Calculated density of states near the Fermi level, density and mean nearest-neighbour distance of crystals that contain tungsten

For 8 crystals that contain tungsten, the density of states near the Fermi level, density and mean nearest-neighbour distance were calculated with PBE using the unnamed code and are given below. Unlike the other columns, the mean atomic mass comes directly from the formula, not from the calculations.

```
crystal    structure  DOS within 0.2 eV of the Fermi level (states/eV per atom)  density (g/cm³)  mean atomic mass (u)  mean nearest-neighbour distance (Å)
Pt3W          I4/mmm                                                       0.72           20.588                   192                                 2.77
Ag3W4           Fmm2                                                       0.61           15.028                   151                                 2.74
W2B           I4/mcm                                                       0.58           16.856                   126                                 2.39
WP          wurtzite                                                       0.66           10.868                   107                                 2.40
Ta2WCN2         Amm2                                                       0.05           14.983                    98                                 2.22
WB          I4_1/amd                                                       0.31           15.414                    97                                 2.11
TaW2Mo2C5       P3m1                                                       0.29           12.455                    80                                 2.20
Ti4WCN4         Imm2                                                       0.45            7.508                    44                                 2.13
```

Among these crystals, the density of states near the Fermi level of Pt3W is highest, at 0.72 states/eV per atom. That of Ta2WCN2 is lowest, at 0.05 states/eV per atom. Crystals with a larger mean nearest-neighbour distance tend to have a higher density of states near the Fermi level as well. Compared with WB, Ta2WCN2 has a larger mean nearest-neighbour distance, 2.22 Å against 2.11 Å, and nevertheless a lower density of states near the Fermi level, 0.05 states/eV per atom against 0.31 states/eV per atom. For the 3 crystals that contain carbon, the density of states near the Fermi level averages 0.26 states/eV per atom, compared with 0.58 states/eV per atom for the rest.